For 8 point defects in crystals that contain cobalt, the table gives the density of states near the Fermi level and defect formation energy. These are calculated values, obtained with r2SCAN in the unnamed plane-wave code.

| crystal | crystal structure | defect | DOS within 0.4 eV of the Fermi level (states/eV per atom) | defect formation energy (eV) |
|---|---|---|---|---|
| TiVCo2Si2 | Pmn2_1 | Ti-on-V antisite, cell of 24 atoms | 0.7 | −0.7 |
| FeCo8Ni3 | P-31m | Fe-on-Ni antisite (site 1 of 2), cell of 36 atoms | 0.8 | 0.0 |
| GaFe3Co4 | P4/mmm | Ga-on-Co antisite, cell of 32 atoms | 0.3 | 0.9 |
| Co3PdSi8 | Cmmm | N interstitial, cell of 25 atoms | 0.2 | 1.4 |
| NbAlCo2 | Heusler | Co-on-Nb antisite, cell of 32 atoms | 0.3 | 1.6 |
| Nb2Co9W | R3m | Co vacancy (site 3 of 3), cell of 35 atoms | 0.9 | 1.8 |
| TiCoSi | P-62m | Co-on-Si antisite (next to 6 Co and 3 Ti), cell of 27 atoms | 0.7 | 2.2 |
| Al6Co3NiRu2 | Pmmm | Al vacancy (next to 6 Al, 4 Co and 4 Ru), cell of 23 atoms | 0.6 | 4.4 |

Knowing the defect formation energy of a crystal here tells you little about its density of states near the Fermi level. Of all the crystals listed, the Al vacancy in Al6Co3NiRu2 has the highest defect formation energy (4.4 eV) and the Ti-on-V antisite in TiVCo2Si2 the lowest (−0.7 eV).